All values of distance to the site's neighbours, substitution energy and change in volume per atom in the table refer to 11 point defects in crystals that contain tungsten and were computed with the unnamed plane-wave code at the PBE+D3(BJ) level.

```
crystal     crystal structure                                                              defect  mean distance to neighbours (Å)  substitution energy (eV)  change in volume (%)
W2SeS3                   P3m1                                           N-doped, cell of 24 atoms                           2.0172                     1.729                  -1.4
WMoS2O2                 P-6m2  Al-doped, −1% biaxial strain in the (0001) plane, cell of 24 atoms                           2.0371                     0.924                  -1.4
VWS4                    P-6m2                                          Ta-doped, cell of 24 atoms                           2.4348                    -0.513                   1.2
WMo3S8                   Pmm2                                          Se-doped, cell of 24 atoms                           2.5262                     0.575                   0.9
WS2                       R3m                                          Se-doped, cell of 36 atoms                           2.5293                     0.612                   0.6
Hf3WSe8                  Pmm2                                           S-doped, cell of 24 atoms                           2.5344                    -0.554                  -0.7
NbWTeSe3                 P3m1                                           V-doped, cell of 24 atoms                           2.6133                     0.274                  -1.1
WSeS                     C2/m                                          Br-doped, cell of 24 atoms                           2.6210                     1.993                   0.7
Nb2W2Se3S5               P3m1                                           I-doped, cell of 36 atoms                           2.7886                     0.066                   1.3
NbWSe2S2                   Cm                                          Sb-doped, cell of 36 atoms                           2.8381                     2.442                   1.0
NbWMo2S8                   Cm                                          Bi-doped, cell of 24 atoms                           2.9377                     2.120                   3.7
```

In general, a larger distance to the site's neighbours goes along with a larger change in volume per atom in this set. For V-doped NbWTeSe3 and Ta-doped VWS4 the tendency does not hold. With 2.6133 Å, the distance to the site's neighbours of V-doped NbWTeSe3 is larger than the 2.4348 Å of Ta-doped VWS4, yet its change in volume per atom, -1.1 %, is smaller than 1.2 %. All defects are neutral, and their energies refer to atoms exchanged with the pure elements.